# Work function and density of states near the Fermi level of films that contain carbon

Table 1 lists the work function and density of states near the Fermi level of 15 films that contain carbon, calculated at the LDA level with SIESTA 5.4.2. Each structure had been relaxed with PBEsol before the present calculations.

```
crystal	crystal structure	film	work function (eV)	DOS within 0.2 eV of the Fermi level (states/eV per atom)
Si5Ge4C(11-20)	R3m	7.5 Å	4.9	0.25
Ni3C(10-10)	R-3c	3.9 Å	4.7	1.08
VSiC2(11-20)	R3m	7.7 Å	4.6	0.41
NbSi2C3(11-20)	P3m1	4.7 Å	4.5	0.24
Ta3CN2(010)	Amm2	4.6 Å	4.4	1.06
TiVC2(110)	P4/mmm	12.6 Å	4.3	0.35
Ti2SiC(100)	Imm2	7.3 Å	4.1	0.97
TaVC2(10-10)	R-3m	3.5 Å	4.0	0.59
HfWCN(11-20)	P3m1	8.9 Å	4.0	0.55
Ti2CN(11-20)	R-3m	7.5 Å	3.7	0.34
TaNbC2(110)	P4/mmm	4.4 Å	3.5	0.37
Ta2C(10-10)	CdI2 type	5.4 Å	3.5	0.88
TaNbC(11-20)	P3m1	6.2 Å	3.3	0.90
Zr2CN(110)	P4/mmm	13.8 Å	3.1	0.26
Sc3RuC4(100)	Immm	6.6 Å	3.0	0.71
```

No clear relation between work function and density of states near the Fermi level is apparent in this table. Of all entries, Ni3C(10-10) has the highest density of states near the Fermi level (1.08 states/eV per atom) and NbSi2C3(11-20) the lowest (0.24 states/eV per atom).